### Crystals that contain carbon: calculated volume per atom and formation energy

The table lists the volume per atom and formation energy of 10 crystals that contain carbon, as calculated with MACE-MPA-0 in MACE. Unlike the other columns, the mean atomic mass follows directly from the formula.

| crystal | volume per atom (Å³) | mean atomic mass (u) | formation energy (eV/atom) |
|---|---|---|---|
| Si11Ge3C2 (Cm) | 18.03 | 34.43 | 0.2024 |
| WMoC (Pna2_1) | 12.59 | 97.27 | −0.1102 |
| NbW2Mo3C6 (P3m1) | 10.50 | 68.38 | −0.1182 |
| CrMo2CN2 (Imm2) | 9.81 | 47.32 | −0.2094 |
| TaNb3V2C3 (Cm) | 13.08 | 66.40 | −0.5024 |
| Ta3CN2 (P-3m1) | 11.03 | 97.15 | −0.7752 |
| Zr4SeC2S (P-3m1) | 16.06 | 62.49 | −1.2892 |
| Hf4Nb2CN5 (P-3m1) | 11.49 | 81.82 | −1.4241 |
| Ti5C2N3 (I4/mmm) | 9.86 | 30.54 | −1.4373 |
| Zr4CN3 (C2/m) | 12.47 | 52.37 | −1.4872 |

The largest volume per atom in the table is found for Si11Ge3C2 (18.03 Å³), the smallest for CrMo2CN2 (9.81 Å³). The volume per atom does not follow the formation energy in any clear way here. Averaged over the 5 crystals that contain nitrogen, the volume per atom is 10.93 Å³, while the remaining crystals average 14.05 Å³. It should be kept in mind that the possibility of making all of these crystals is not shown by such calculations. Some of them exist only on paper.